This page gives calculated change in volume per atom, substitution energy and distance to the site's neighbours for 13 niobium-doped crystals that contain carbon. The calculations were done in MACE 0.3.16 at the MACE-MPA-0 level.

| crystal | crystal structure | defect | change in volume (%) | substitution energy (eV) | mean distance to neighbours (Å) |
|---|---|---|---|---|---|
| ZrWC2 | R-3m | Nb-doped, cell of 28 atoms | -0.649 | 1.0 | 2.28 |
| HfSiC2 | Cm | Nb-doped, −1.5% biaxial strain in the (11-20) plane, cell of 32 atoms | -0.328 | 0.2 | 2.05 |
| MoC | WC type | Nb-doped, cell of 36 atoms | 0.725 | -0.4 | 2.23 |
| TiTaC2 | P4/mmm | Nb-doped, cell of 32 atoms | 0.677 | 0.8 | 2.24 |
| TaSi3C4 | P3m1 | Nb-doped, cell of 32 atoms | 0.070 | 0.0 | 2.15 |
| MoSiC2 | P-4m2 | Nb-doped, cell of 32 atoms | 0.320 | -0.5 | 2.11 |
| Hf3C2N | I4/mmm | Nb-doped, cell of 30 atoms | -0.318 | 1.6 | 2.29 |
| ZrSiC2 | R3m | Nb-doped, cell of 28 atoms | -1.089 | -0.7 | 2.05 |
| Ti3Ta3Al2C4 | P3m1 | Nb-doped, cell of 48 atoms | 0.309 | 0.5 | 2.16 |
| Zr5C3N2 | R-3m | Nb-doped, cell of 30 atoms | -0.864 | 1.0 | 2.30 |
| HfTi3CN3 | R3m | Nb-doped, +4.5% biaxial strain in the (0001) plane, cell of 32 atoms | 0.275 | 1.4 | 2.24 |
| TaSiC2 | P3m1 | Nb-doped, cell of 48 atoms | 0.067 | 0.1 | 2.14 |
| ZrTi2VC4 | Pmmm | Nb-doped, cell of 32 atoms | 1.722 | -0.3 | 2.20 |

The substitution energy ranges from -0.7 eV for Nb-doped ZrSiC2 up to 1.6 eV for Nb-doped Hf3C2N. There is a rough trend that the substitution energy is higher where the distance to the site's neighbours is larger. The trend breaks for Nb-doped MoC and Nb-doped HfSiC2. Nb-doped MoC has a distance to the site's neighbours of 2.23 Å and Nb-doped HfSiC2 one of 2.05 Å, yet the substitution energy is -0.4 eV for Nb-doped MoC and 0.2 eV for Nb-doped HfSiC2, so lower for Nb-doped MoC.

Defects are treated as neutral throughout, and their energies are for atoms exchanged with the pure elements.